Table of volume per atom and density for crystals of space group R32 that contain oxygen

The table lists the volume per atom and density of 8 crystals of space group R32 that contain oxygen, calculated with PET-OMAD-S in UPET 0.3.1. The mean atomic mass is not a result of the calculations. It follows directly from the chemical formula.

| crystal | mean atomic mass (u) | volume per atom (Å³) | density (g/cm³) |
|---|---|---|---|
| KBe2BO3F2 | 17 | 11.949 | 2.38 |
| SiO2 | 20 | 16.155 | 2.06 |
| RbBe2BO3F2 | 22 | 12.655 | 2.92 |
| ScAlO3 | 24 | 10.041 | 3.97 |
| CsBe2BO3F2 | 28 | 13.527 | 3.38 |
| LaAl2BO6 | 30 | 10.187 | 4.88 |
| Sc2PbB2O7 | 36 | 16.592 | 3.59 |
| GaInO3 | 47 | 11.212 | 6.89 |

As a tendency, a higher density goes with a higher mean atomic mass. A few crystals may depart from it. Compare KBe2BO3F2 with SiO2: the density is higher for KBe2BO3F2 (2.38 g/cm³) than for SiO2 (2.06 g/cm³), while the mean atomic mass of KBe2BO3F2 (17 u) is lower than that of SiO2 (20 u). This is an exception to the tendency. For SiO2 the lower density follows from the space its atoms occupy. Each atom has 16.155 Å³, while in KBe2BO3F2 each has 11.949 Å³, and this outweighs the heavier atoms of SiO2. Going down the group in the series KBe2BO3F2 2.38 g/cm³, RbBe2BO3F2 2.92 g/cm³, CsBe2BO3F2 3.38 g/cm³, the density rises without interruption. Among the crystals, 3 contain beryllium. Their mean density is 2.89 g/cm³, while the other crystals have a mean of 4.28 g/cm³.

Some of these crystals exist only on paper, and calculations like these do not show which of them can be made.